## Table of change in volume per atom, distance to the site's neighbours and substitution energy for tungsten-doped crystals

Using VASP 6.6.1 at the r2SCAN level, the change in volume per atom, distance to the site's neighbours and substitution energy were obtained for 12 tungsten-doped crystals. They are listed below.

| crystal | crystal structure | defect | change in volume (%) | mean distance to neighbours (Å) | substitution energy (eV) |
|---|---|---|---|---|---|
| ZrCr2 | cubic Laves | W-doped, cell of 24 atoms | -1.9 | 2.925 | 0.203 |
| NaSn5 | P-42_1m | W-doped, cell of 24 atoms | -1.4 | 3.622 | 4.778 |
| ZrAl | WC type | W-doped, cell of 36 atoms | -1.1 | 2.940 | 0.600 |
| NbCr2 | cubic Laves | W-doped, cell of 24 atoms | -0.9 | 2.873 | 0.483 |
| Ti2NbN3 | I4/mmm | W-doped, cell of 30 atoms | -0.5 | 2.151 | 2.421 |
| Ta3Nb | Fm-3m | W-doped, cell of 32 atoms | -0.4 | 2.813 | -0.157 |
| Au | fcc | W-doped, cell of 27 atoms | -0.2 | 2.875 | 2.772 |
| TiSi | Cmmm | W-doped, cell of 32 atoms | 0.0 | 2.737 | 1.382 |
| ZrTiN2 | R-3m | W-doped, cell of 28 atoms | 0.2 | 2.209 | 3.646 |
| HfTiN2 | Pmmn | W-doped, cell of 32 atoms | 0.2 | 2.229 | 3.841 |
| TiPt3 | Cu3Au type | W-doped, cell of 32 atoms | 0.3 | 2.769 | 3.670 |
| V | bcc | W-doped, cell of 32 atoms | 0.6 | 2.613 | -0.178 |

There is a general tendency for the distance to the site's neighbours to decrease as the change in volume per atom increases. Compare W-doped TiPt3 with W-doped Ti2NbN3: the change in volume per atom is 0.3 % and -0.5 % respectively, so W-doped TiPt3 has the larger change in volume per atom, yet its distance to the site's neighbours is larger (2.769 Å against 2.151 Å). Energies are given for neutral defects, taking the pure elements as the source and sink of atoms.